Crystals of space group F222 that contain silicon: lattice parameter a, lattice parameter b, density of states near the Fermi level and density

This table contains 8 crystals of space group F222 that contain silicon together with their lattice parameter a, lattice parameter b, density of states near the Fermi level and density, each calculated with PBEsol as implemented in GPAW 26.7.0.

\begin{tabular}{lrrrr}
\hline
crystal & a (Å) & b (Å) & DOS within 0.2 eV of the Fermi level (states/eV per atom) & density (g/cm³) \\
\hline
NiWSi4 & 4.41 & 7.95 & 0.7 & 7.51 \\
VSiGe & 4.64 & 8.16 & 0.6 & 6.25 \\
TiVSi2Ge2 & 4.77 & 8.24 & 0.4 & 5.93 \\
TiTaSi4 & 4.78 & 8.25 & 0.3 & 6.69 \\
ZrWSi4 & 4.81 & 8.46 & 0.3 & 7.29 \\
ZrVSi4 & 4.83 & 8.30 & 0.3 & 4.88 \\
HfTaSi4 & 4.90 & 8.41 & 0.2 & 8.69 \\
ZrTaSi4 & 4.92 & 8.43 & 0.2 & 7.01 \\
\hline
\end{tabular}

Among the listed crystals, the lattice parameter a is largest for ZrTaSi4 (4.92 Å) and smallest for NiWSi4 (4.41 Å). For most pairs of crystals in the table, the one with the higher density of states near the Fermi level has the smaller lattice parameter a. Averaged over the 3 crystals that contain tantalum, the lattice parameter a is 4.87 Å, while the other crystals give a mean of 4.69 Å.